**Crystals that contain iodine: Poisson's ratio, bulk modulus and mean nearest-neighbour distance**

Listed below are 7 crystals that contain iodine with their Poisson's ratio, bulk modulus and mean nearest-neighbour distance. The values were calculated in Quantum ESPRESSO at the rev-vdW-DF2 level.

| crystal | structure | Poisson's ratio | bulk modulus (GPa) | mean nearest-neighbour distance (Å) |
|---|---|---|---|---|
| PI3 | P6_3 | 0.208 | 9.4 | 2.5163 |
| SnI4 | P-43m | 0.231 | 5.8 | 2.7138 |
| TlI | CsCl type | 0.300 | 20.7 | 3.6423 |
| TlI | Cmcm | 0.300 | 15.7 | 3.3356 |
| AuI | P4_2/ncm | 0.310 | 15.7 | 2.6494 |
| TlI | rock salt | 0.321 | 16.6 | 3.4959 |
| HgI2 | P4_2/nmc | 0.326 | 13.9 | 2.8452 |

The largest mean nearest-neighbour distance in the table, 3.6423 Å, was found for TlI (CsCl type). The smallest, 2.5163 Å, was found for PI3. The mean nearest-neighbour distance tended to follow the bulk modulus. Crystals whose bulk modulus was higher generally showed a larger mean nearest-neighbour distance. One counterexample was AuI, whose bulk modulus of 15.7 GPa was higher than that of HgI2, at 13.9 GPa. Its mean nearest-neighbour distance, 2.6494 Å, was nevertheless smaller than the 2.8452 Å found for HgI2.